Below are 9 crystals that contain indium. The columns give their band gaps. These values come from PBEsol calculations in GPAW. All structures had been relaxed with r2SCAN before this step. The column for mean atomic mass needs no calculation. It follows directly from the formula.

| crystal | mean atomic mass (u) | band gap (eV) |
|---|---|---|
| InPS4 (I-4) | 45.67 | 2.326 |
| Sc3Ga3In2N8 (Pm) | 42.86 | 1.325 |
| AlGa2In2P5 (C2) | 55.09 | 1.294 |
| AlInAsP (Pmn2_1) | 61.92 | 1.185 |
| InI (Cmcm) | 120.86 | 1.172 |
| NaInSe2 (R-3m) | 73.94 | 1.012 |
| AlIn2SbAs2 (I-4m2) | 88.04 | 0.000 |
| In6Bi2Sb3P (Cm) | 125.26 | 0.000 |
| In2AsN (Pmn2_1) | 79.64 | 0.000 |

The band gap mostly falls as the mean atomic mass grows. A few crystals may break this pattern. InI and In2AsN go against this tendency. InI has the higher mean atomic mass, 120.86 u against 79.64 u. Yet its band gap is larger, 1.172 eV against 0.000 eV. Consider the 3 crystals that contain arsenic. On average their band gap is 0.395 eV. The other crystals average 1.188 eV.